# Work function, density of states near the Fermi level and mean nearest-neighbour distance of films that contain cobalt

The table below covers 9 films that contain cobalt. The work function, density of states near the Fermi level and mean nearest-neighbour distance in it were calculated with PBEsol, using VASP 6.6.1.

```
crystal         crystal structure    film  work function (eV)  DOS within 0.2 eV of the Fermi level (states/eV per atom)  mean nearest-neighbour distance (Å)
CoNiB2(001)                P2_1/m  16.0 Å                4.70                                                      0.484                                1.924
CoSi2(311)               fluorite   8.0 Å                4.99                                                      0.520                                2.277
CoCuSi4(11-20)               R-3m   7.7 Å                4.64                                                      0.320                                2.302
HfCoNiSi2(100)             P4/nmm   5.5 Å                4.66                                                      0.951                                2.303
CoRh(10-10)                  R-3m   6.0 Å                4.74                                                      1.683                                2.462
InCo2Sb(100)                 P2_1   4.9 Å                4.37                                                      1.147                                2.462
ZnCoRuGe(110)               F-43m   6.2 Å                4.83                                                      1.013                                2.466
CoPt(10-10)                  R-3m   6.2 Å                5.43                                                      1.273                                2.470
Ta2CoMo(110)              Heusler   4.4 Å                4.46                                                      1.345                                2.495
```

A crystal with a larger mean nearest-neighbour distance here usually also has a higher density of states near the Fermi level, though it isn't a strict rule. Not every crystal fits, though. CoPt(10-10) has a mean nearest-neighbour distance of 2.470 Å against 2.462 Å for CoRh(10-10), but its density of states near the Fermi level, at 1.273 states/eV per atom, is lower than the 1.683 states/eV per atom of CoRh(10-10). Compare CoRh(10-10) and ZnCoRuGe(110). Their mean nearest-neighbour distance is nearly the same, 2.462 Å and 2.466 Å, but their density of states near the Fermi level differs clearly, 1.683 states/eV per atom against 1.013 states/eV per atom.